## Computed defect formation energy, density of states near the Fermi level and maximum atomic spin moment for a set of iron vacancies in crystals that contain platinum

This step of the workflow collects the defect formation energy, density of states near the Fermi level and maximum atomic spin moment of 7 iron vacancies in crystals that contain platinum, each calculated with PBE using VASP.

```
crystal     crystal structure                                                                                             defect  defect formation energy (eV)  DOS within 0.4 eV of the Fermi level (states/eV per atom)  max. spin moment of an atom (μB)
FePt3                  P4/mmm                                                                       Fe vacancy, cell of 31 atoms                           0.5                                                       0.98                             3.320
Fe2Ni3Pt3               P-4m2                                               Fe vacancy (next to 4 Ni and 8 Pt), cell of 31 atoms                           1.1                                                       0.92                             3.159
FeHgPt2                P4/mmm                                                                       Fe vacancy, cell of 31 atoms                           1.6                                                       0.65                             3.102
FePt                     R-3m                                                                       Fe vacancy, cell of 31 atoms                           1.4                                                       0.97                             2.945
Fe6NiPt                P4/mmm                                                        Fe vacancy (next to 8 Fe), cell of 31 atoms                           1.6                                                       1.00                             2.882
FeNi6Pt                P4/mmm                                                                       Fe vacancy, cell of 31 atoms                           1.8                                                       1.29                             2.862
ScTaFe3Pt3              P-4m2  Fe vacancy (next to 4 Fe, 4 Pt and 4 Ta), −1% biaxial strain in the (001) plane, cell of 31 atoms                           1.6                                                       0.68                             2.290
```

The largest maximum atomic spin moment in the table belongs to the Fe vacancy in FePt3 (3.320 μB), and the smallest to the Fe vacancy in ScTaFe3Pt3 (2.290 μB). As a general tendency, the maximum atomic spin moment and the defect formation energy move in opposite directions: crystals whose maximum atomic spin moment is larger usually have a lower defect formation energy. This does not hold for the Fe vacancy in FeHgPt2 and the Fe vacancy in FePt. Although the Fe vacancy in FeHgPt2 has the larger maximum atomic spin moment of the two (3.102 μB against 2.945 μB), its defect formation energy is higher, at 1.6 eV against 1.4 eV.